# Table of density and lattice parameter a for crystals of space group I-42m that contain oxygen

In this exercise we work with 8 crystals of space group I-42m that contain oxygen, whose density and lattice parameter a were computed at the CHGNet 0.3.0 level in the chgnet package. Only the mean atomic mass was obtained without calculation, simply from the formula. Whether every one of these crystals can actually be made is not shown by such calculations. Some exist only on paper.

\begin{tabular}{lrrr}
\hline
crystal & density (g/cm³) & a (Å) & mean atomic mass (u) \\
\hline
Hf3TiO8 & 8.876 & 5.031 & 59 \\
Zr3SnO8 & 6.089 & 5.163 & 43 \\
In4CN2O & 6.353 & 5.063 & 64 \\
Al4CN2O & 3.049 & 4.429 & 20 \\
LaLuAl2O6 & 7.279 & 5.278 & 46 \\
Ga4CN2O & 5.718 & 4.540 & 42 \\
La2WO6 & 6.070 & 4.321 & 62 \\
LaAl2FeO6 & 5.535 & 5.271 & 34 \\
\hline
\end{tabular}

Reading down the column, Hf3TiO8 has the highest density, 8.876 g/cm³, and Al4CN2O the lowest, 3.049 g/cm³. As a rule, though not without exceptions, a higher density goes together with a higher mean atomic mass in this table. Against the tendency, Hf3TiO8 combines a higher density than In4CN2O (8.876 g/cm³ against 6.353 g/cm³) with a mean atomic mass that is lower (59 u against 64 u). Density is the mean atomic mass divided by the volume per atom. For In4CN2O the volume per atom is 16.84 Å³, against 11.09 Å³ for Hf3TiO8, which is enough to make In4CN2O the less dense crystal even though its atoms are heavier. For Zr3SnO8 the density is 6.089 g/cm³, for La2WO6 it is 6.070 g/cm³, nearly equal. Their mean atomic mass, however, is 43 u and 62 u respectively.